For 8 point defects in crystals that contain tellurium, the maximum gap near the Fermi level and distance to the site's neighbours were computed at the PBEsol level with VASP. The table gives the results.

| crystal | crystal structure | defect | max. gap near the Fermi level (eV) | mean distance to neighbours (Å) |
|---|---|---|---|---|
| BiSbTeSe2 | – | 14.3% I, sheet | 0.774 | 3.32 |
| MgCdTe2 | R3m | Sb-doped, −2% biaxial strain in the (0001) plane, cell of 28 atoms | 1.202 | 2.99 |
| ScSb3Te2Se4 | – | Ge-doped, sheet, cell of 20 atoms | 0.763 | 2.93 |
| Mg2Cd2Te3S | Pmm2 | In-doped, cell of 32 atoms | 0.974 | 2.89 |
| CrGeTe3 | – | Ga-doped, sheet, cell of 30 atoms | 0.213 | 2.83 |
| ZnCdTe2 | R3m | Ga-doped, −3% biaxial strain in the (0001) plane, cell of 28 atoms | 0.337 | 2.71 |
| Cd5Te4S | R3m | Li-doped, cell of 30 atoms | 0.277 | 2.61 |
| Zn3CdTe2Se2 | Pm | P-doped, cell of 32 atoms | 0.681 | 2.35 |

No crystal in the table exceeds the distance to the site's neighbours of BiSbTeSe2 with 14.3% I, and none falls below that of P-doped Zn3CdTe2Se2. Crystals with a larger distance to the site's neighbours mostly have a larger maximum gap near the Fermi level as well.

An exception appears between Ga-doped CrGeTe3 (distance to the site's neighbours 2.83 Å, maximum gap near the Fermi level 0.213 eV) and P-doped Zn3CdTe2Se2 (distance to the site's neighbours 2.35 Å, maximum gap near the Fermi level 0.681 eV). The distance to the site's neighbours is larger for Ga-doped CrGeTe3, but its maximum gap near the Fermi level is smaller. The 5 crystals that contain cadmium have a mean distance to the site's neighbours of 2.71 Å, the others one of 3.03 Å.